## Formation energy, density of states near the Fermi level, density and mean nearest-neighbour distance of crystals that contain nickel

Shown below are 9 crystals that contain nickel with their formation energy, density of states near the Fermi level, density and mean nearest-neighbour distance. All values were calculated with PBEsol using VASP 6.6.1.

```json
[
  {"crystal": "Al4NiCuPt2", "structure": "Cmmm", "formation energy (eV/atom)": -0.7097, "DOS within 0.2 eV of the Fermi level (states/eV per atom)": 0.3, "density (g/cm³)": 9.7, "mean nearest-neighbour distance (Å)": 2.55},
  {"crystal": "Co5Ni4Ag", "structure": "P3m1", "formation energy (eV/atom)": 0.1160, "DOS within 0.2 eV of the Fermi level (states/eV per atom)": 1.0, "density (g/cm³)": 9.6, "mean nearest-neighbour distance (Å)": 2.43},
  {"crystal": "NiAu2PdSi4", "structure": "Pm", "formation energy (eV/atom)": -0.2401, "DOS within 0.2 eV of the Fermi level (states/eV per atom)": 0.4, "density (g/cm³)": 9.3, "mean nearest-neighbour distance (Å)": 2.39},
  {"crystal": "GaNi3", "structure": "Cu3Au type", "formation energy (eV/atom)": -0.3220, "DOS within 0.2 eV of the Fermi level (states/eV per atom)": 0.9, "density (g/cm³)": 9.3, "mean nearest-neighbour distance (Å)": 2.50},
  {"crystal": "Fe3Ni2", "structure": "R-3m", "formation energy (eV/atom)": 0.0702, "DOS within 0.2 eV of the Fermi level (states/eV per atom)": 1.1, "density (g/cm³)": 8.6, "mean nearest-neighbour distance (Å)": 2.39},
  {"crystal": "Ti3NiRh2", "structure": "P-3m1", "formation energy (eV/atom)": -0.6086, "DOS within 0.2 eV of the Fermi level (states/eV per atom)": 1.2, "density (g/cm³)": 8.0, "mean nearest-neighbour distance (Å)": 2.61},
  {"crystal": "TiTaAl3Ni3", "structure": "R3m", "formation energy (eV/atom)": -0.4283, "DOS within 0.2 eV of the Fermi level (states/eV per atom)": 0.3, "density (g/cm³)": 7.5, "mean nearest-neighbour distance (Å)": 2.47},
  {"crystal": "NiAuSi4", "structure": "P4/mmm", "formation energy (eV/atom)": -0.1066, "DOS within 0.2 eV of the Fermi level (states/eV per atom)": 0.4, "density (g/cm³)": 6.6, "mean nearest-neighbour distance (Å)": 2.40},
  {"crystal": "Al3Ni2Cu3", "structure": "C2/m", "formation energy (eV/atom)": -0.2954, "DOS within 0.2 eV of the Fermi level (states/eV per atom)": 0.3, "density (g/cm³)": 6.6, "mean nearest-neighbour distance (Å)": 2.40}
]
```

Knowing the mean nearest-neighbour distance of a crystal in this table says little about its density.